Computed values for crystals of two elements: effective electron mass and mean nearest-neighbour distance

Below, the effective electron mass and mean nearest-neighbour distance of 12 crystals of two elements are shown. These values were obtained from r2SCAN+rVV10 calculations in the unnamed plane-wave code. The mean atomic mass is not a result of the calculations. It follows from the formula.

| crystal | structure | mean atomic mass (u) | electron mass (mₑ) | mean nearest-neighbour distance (Å) |
|---|---|---|---|---|
| Tl2O | R-3m | 142 | 0.17 | 2.52 |
| PbO | P6_3mc | 112 | 0.53 | 2.24 |
| PbO | Pbcm | 112 | 0.34 | 2.23 |
| GeSe2 | P6_222 | 77 | 0.09 | 2.38 |
| SnS2 | CdI2 type | 61 | 0.43 | 2.57 |
| Sn3N4 | P6_3/m | 59 | 0.11 | 2.03 |
| ZnS | Cmcm | 49 | 0.50 | 2.42 |
| GeS2 | P6_222 | 46 | 0.21 | 2.23 |
| TiS3 | P2_1/m | 36 | 0.86 | 2.25 |
| GeO2 | P6_222 | 35 | 0.40 | 1.73 |
| SiS2 | CdI2 type | 31 | 0.38 | 2.31 |
| BP | zinc blende | 21 | 0.30 | 1.96 |

Between mean atomic mass and effective electron mass, no clear connection appears in this table. Down one group, with all else kept, the effective electron mass falls step by step: GeO2 0.40 mₑ, GeS2 0.21 mₑ, GeSe2 0.09 mₑ.